**Formation energy and density of states near the Fermi level for crystals that contain niobium**

For 12 crystals that contain niobium, VASP 6.6.1 calculations at the PBE level give the formation energy and density of states near the Fermi level shown below.

| crystal | structure | formation energy (eV/atom) | DOS within 0.2 eV of the Fermi level (states/eV per atom) |
|---|---|---|---|
| ZrNb | P2_1/m | 0.07 | 1.5 |
| ScHf2Nb | Pmm2 | 0.09 | 0.9 |
| NbAl2Ni | I4/mmm | -0.17 | 0.8 |
| Li2NbBiS6 | R3 | -0.59 | 0.6 |
| Nb3VN4 | Pm-3m | -0.99 | 0.6 |
| Nb2Se3 | P2_1/m | -0.87 | 0.5 |
| TaNb4C5 | R-3m | -0.63 | 0.4 |
| TiNbInC | P6_3mc | -0.62 | 0.4 |
| Hf3NbN4 | P4/mmm | -1.57 | 0.3 |
| SrCaNb2O6 | Pmm2 | -2.82 | 0.3 |
| NbMoO5 | Amm2 | -2.30 | 0.3 |
| TaNb2MoC3 | R3m | -0.55 | 0.2 |

The density of states near the Fermi level is highest for ZrNb, at 1.5 states/eV per atom, and lowest for TaNb2MoC3, at 0.2 states/eV per atom. The density of states near the Fermi level is mostly higher where the formation energy is higher. TaNb2MoC3 and Nb3VN4 break the pattern. The formation energy of TaNb2MoC3 is higher (-0.55 eV/atom against -0.99 eV/atom), but its density of states near the Fermi level is lower (0.2 states/eV per atom against 0.6 states/eV per atom).

Some of these crystals exist only on paper, and calculations like these do not show which can be made.